For 14 crystals that contain calcium, the formation energy and band gap were calculated with PW91, using GPAW. The results are given in the table below.

| crystal | formation energy (eV/atom) | band gap (eV) |
|---|---|---|
| CaF2 (Pnma) | -3.90 | 7.531 |
| SrCaF4 (R-3m) | -3.95 | 6.859 |
| CaF2 (rutile) | -3.92 | 6.841 |
| CaF2 (Pmc2_1) | -3.77 | 6.337 |
| CaF2 (P4/mmm) | -3.72 | 5.192 |
| CaMgS2 (R-3m) | -1.83 | 2.783 |
| CaPdF6 (R-3) | -2.32 | 2.083 |
| Ca2InAgO4 (P4/mmm) | -1.70 | 1.303 |
| CaPdCl6 (R-3) | -1.13 | 1.129 |
| BaCaSn2O6 (Fm-3m) | -2.15 | 0.991 |
| CaPdBr6 (R-3) | -0.95 | 0.712 |
| CaZn2Ga2 (P4/nmm) | -0.35 | 0.000 |
| CaAg3 (Cu3Au type) | -0.16 | 0.000 |
| Ca3Ag (Cu3Au type) | -0.06 | 0.000 |

For CaPdF6 2.083 eV, CaPdCl6 1.129 eV, CaPdBr6 0.712 eV, where a single element moves down its group, the band gap goes down at each step. The band gap and the formation energy mostly move in opposite directions. A crystal with a larger band gap usually has a lower formation energy. One exception: Ca2InAgO4 has a larger band gap than BaCaSn2O6 (1.303 eV against 0.991 eV), while the formation energy of Ca2InAgO4 is higher (-1.70 eV/atom against -2.15 eV/atom).